### Point defects in crystals that contain oxygen: maximum gap near the Fermi level and maximum atomic spin moment

The table below lists the maximum gap near the Fermi level and maximum atomic spin moment of 12 point defects in crystals that contain oxygen, calculated with HSE03 in VASP. The geometries used here come from an earlier relaxation with PBE.

| crystal | crystal structure | defect | max. gap near the Fermi level (eV) | max. spin moment of an atom (μB) |
|---|---|---|---|---|
| FeH4Cl2O2 | C2/m | Fe vacancy, cell of 35 atoms | 1.101 | 4.130 |
| Ti3MnO8 | P6_3mc | O vacancy (site 2 of 4), cell of 23 atoms | 1.655 | 3.675 |
| Mn3O4 | I4_1/amd | Cd-doped, cell of 28 atoms | 1.763 | 4.516 |
| Mg3ZnO4 | P4/mmm | N-doped, +1.6% biaxial strain in the (001) plane, cell of 32 atoms | 2.113 | 0.379 |
| KTaO3 | P4/mmm | Ta vacancy, −1% biaxial strain in the (001) plane, cell of 29 atoms | 2.119 | 0.724 |
| HfSiGe2O8 | P2 | Ge vacancy (site 2 of 2), cell of 23 atoms | 2.252 | 0.704 |
| AlInO3 | P6_3/mmc | Al vacancy, cell of 29 atoms | 2.525 | 0.632 |
| KSrCO3F | Amm2 | Bi-doped, +2% biaxial strain in the (11-20) plane, cell of 28 atoms | 3.078 | 0.590 |
| ScTaO4 | Cmmm | Sc-on-Ta antisite, cell of 24 atoms | 3.714 | 0.355 |
| SiO2 | C2 | H-doped, cell of 24 atoms | 4.117 | 0.208 |
| SiGeO4 | Cc | 25% Al | 4.827 | 0.294 |
| MgAl2O4 | Imma | Zn-doped, cell of 28 atoms | 4.896 | 0.176 |

The largest maximum gap near the Fermi level in the table belongs to Zn-doped MgAl2O4, with 4.896 eV. The smallest belongs to the Fe vacancy in FeH4Cl2O2, with 1.101 eV. A larger maximum atomic spin moment mostly goes with a smaller maximum gap near the Fermi level in this table. An exception: the Ge vacancy in HfSiGe2O8 has a larger maximum atomic spin moment than N-doped Mg3ZnO4 (0.704 μB and 0.379 μB), but the maximum gap near the Fermi level of the Ge vacancy in HfSiGe2O8, 2.252 eV, is larger than that of N-doped Mg3ZnO4, 2.113 eV. Of the crystals in the table, 3 contain silicon. Their mean maximum gap near the Fermi level is 3.732 eV, against 2.552 eV for the others.